## Table of density of states near the Fermi level and maximum atomic spin moment for crystals that contain iron

This table collects calculated values of density of states near the Fermi level and maximum atomic spin moment for 12 crystals that contain iron. The calculations used LDA as implemented in FLEUR. The structures used here come from an earlier relaxation with PBE. Unlike the other columns, the mean atomic mass requires no calculation beyond the formula.

```
crystal    structure  DOS within 0.2 eV of the Fermi level (states/eV per atom)  mean atomic mass (u)  max. spin moment of an atom (μB)
Fe2PdPt         P4mm                                                      0.851                 103.3                               2.8
Fe2Ni3Pt3      P-4m2                                                      0.984                 109.1                               3.0
Fe3PdN         Pm-3m                                                      1.008                  57.6                               2.4
FePd            R-3m                                                      0.934                  81.1                               2.9
Fe4C           Pm-3m                                                      1.112                  47.1                               2.9
FeCoB2        P2_1/m                                                      0.738                  34.1                               0.9
FeCoPd          I4mm                                                      0.933                  73.7                               2.8
FeCo            C2/m                                                      1.063                  57.4                               2.5
FeNi          P4/nmm                                                      1.002                  57.3                               2.4
FeNiP          P-62m                                                      0.612                  48.5                               1.3
Fe2CoPd          R3m                                                      1.101                  69.3                               2.7
Fe2Co3Ni3      P-4m2                                                      0.845                  58.1                               2.7
```

- On the whole, the crystals with the larger maximum atomic spin moment are also those with the higher mean atomic mass.
- Compare Fe4C with Fe3PdN. The maximum atomic spin moment is 2.9 μB for Fe4C and 2.4 μB for Fe3PdN. The mean atomic mass, however, is 47.1 u for Fe4C and 57.6 u for Fe3PdN, so it is lower for Fe4C.
- Of all crystals in the table, Fe2Ni3Pt3 has the largest maximum atomic spin moment, at 3.0 μB. The smallest maximum atomic spin moment belongs to FeCoB2, at 0.9 μB.